Computed formation energy and band gap across crystals that contain oxygen

Below are 11 crystals that contain oxygen with their formation energy and band gap, as calculated in Quantum ESPRESSO with PBE.

| crystal | structure | formation energy (eV/atom) | band gap (eV) |
|---|---|---|---|
| TaAgO3 | R3c | -1.984 | 2.0 |
| VWO5 | Pmma | -2.096 | 0.0 |
| LaFeBiO | P4/nmm | -1.453 | 0.0 |
| BaSrCa2Nb4O12 | I4mm | -2.789 | 0.0 |
| Ca2GaAuO4 | P4/mmm | -1.658 | 0.0 |
| ScTaO4 | I4_1/a | -3.117 | 3.8 |
| CaV4Cu3O12 | Im-3 | -1.943 | 0.0 |
| LaY2Al3O9 | P-3m1 | -3.198 | 3.0 |
| CdSiO3 | Cm | -1.780 | 0.0 |
| NaLiTi2O4 | C2/m | -2.497 | 0.0 |
| Nb2O5 | C2/m | -2.651 | 2.5 |

LaFeBiO comes out with the highest formation energy, at -1.453 eV/atom, while LaY2Al3O9 has the lowest formation energy, at -3.198 eV/atom. On the whole, the formation energy and the band gap move in opposite directions: a higher formation energy tends to come with a smaller band gap. TaAgO3 and BaSrCa2Nb4O12 do not follow this. The formation energy of TaAgO3 is higher (-1.984 eV/atom versus -2.789 eV/atom), but its band gap of 2.0 eV is larger than the 0.0 eV of BaSrCa2Nb4O12.